The table lists the densities of states near the Fermi level of 13 crystals of three elements, calculated with PBEsol in GPAW. No calculation enters the mean atomic mass, which follows from the formula.

\begin{tabular}{lrrr}
\hline
crystal & structure & mean atomic mass (u) & DOS within 0.2 eV of the Fermi level (states/eV per atom) \\
\hline
In6Ni3Ag & P3m1 & 97.29 & 0.255 \\
Cu3Hg3P4 & P-43m & 91.63 & 0.645 \\
Co4PtGe & P-6m2 & 83.91 & 1.178 \\
SrPdGe3 & I4mm & 82.39 & 0.364 \\
Fe2Co3Pt & P-3m1 & 80.59 & 0.874 \\
Ta3Nb2C5 & Cm & 78.87 & 0.810 \\
Nb3Al2Mo3 & Pmm2 & 77.57 & 0.907 \\
MnRuAs & P-62m & 76.98 & 0.525 \\
BaHf3O6 & P4/mmm & 76.88 & 0.497 \\
SrNi2Ge2 & I4/mmm & 70.05 & 0.631 \\
WSnS5 & I4mm & 66.12 & 0.388 \\
VCrAs2 & Pmc2\_1 & 63.20 & 0.797 \\
CoNiSi4 & R-3m & 38.33 & 0.177 \\
\hline
\end{tabular}

Knowing the density of states near the Fermi level of a crystal in this table says little about its mean atomic mass. The density of states near the Fermi level is highest for Co4PtGe (1.178 states/eV per atom) and lowest for CoNiSi4 (0.177 states/eV per atom).